### Table of gap between filled and empty levels, defect formation energy and maximum atomic spin moment for point defects in crystals that contain oxygen

Listed below are 8 point defects in crystals that contain oxygen and their gap between filled and empty levels, defect formation energy and maximum atomic spin moment, each computed in CP2K with PBE.

| crystal | crystal structure | defect | gap between filled and empty levels (eV) | defect formation energy (eV) | max. spin moment of an atom (μB) |
|---|---|---|---|---|---|
| Mg2TiGeO6 | R3 | F interstitial, cell of 41 atoms | 0.00 | 1.6 | 0.17 |
| ZrO2 | Pbcn | Zr interstitial, cell of 25 atoms | 0.00 | 3.9 | 1.06 |
| NbVO5 | Cc | V vacancy, cell of 27 atoms | 1.17 | 10.4 | 0.53 |
| HfGeO4 | I4_1/a | Ge vacancy, cell of 23 atoms | 0.55 | 10.1 | 0.78 |
| HfZn2O4 | spinel | Zn vacancy, cell of 27 atoms | 0.00 | 5.3 | 0.19 |
| SiO2 | Pna2_1 | Cu interstitial, cell of 25 atoms | 0.17 | 4.1 | 0.89 |
| SrCdAg4O4 | C2 | Ag vacancy (site 1 of 2), cell of 29 atoms | 0.00 | 1.1 | 0.14 |
| K2TaNbO6 | Fm-3m | O interstitial, cell of 31 atoms | 1.15 | 4.5 | 1.44 |

In general, the defect formation energy is higher where the gap between filled and empty levels is larger. A counterexample is the Cu interstitial in SiO2, whose gap between filled and empty levels (0.17 eV) is larger than that of the Zn vacancy in HfZn2O4 (0.00 eV) but whose defect formation energy (4.1 eV) is lower than the value for the Zn vacancy in HfZn2O4 (5.3 eV). The gap between filled and empty levels hardly distinguishes the V vacancy in NbVO5 from the O interstitial in K2TaNbO6, at 1.17 eV and 1.15 eV, whereas their defect formation energies differ markedly, 10.4 eV against 4.5 eV.

Neutral defects are considered, with energies referred to the pure elements as the source and sink of atoms.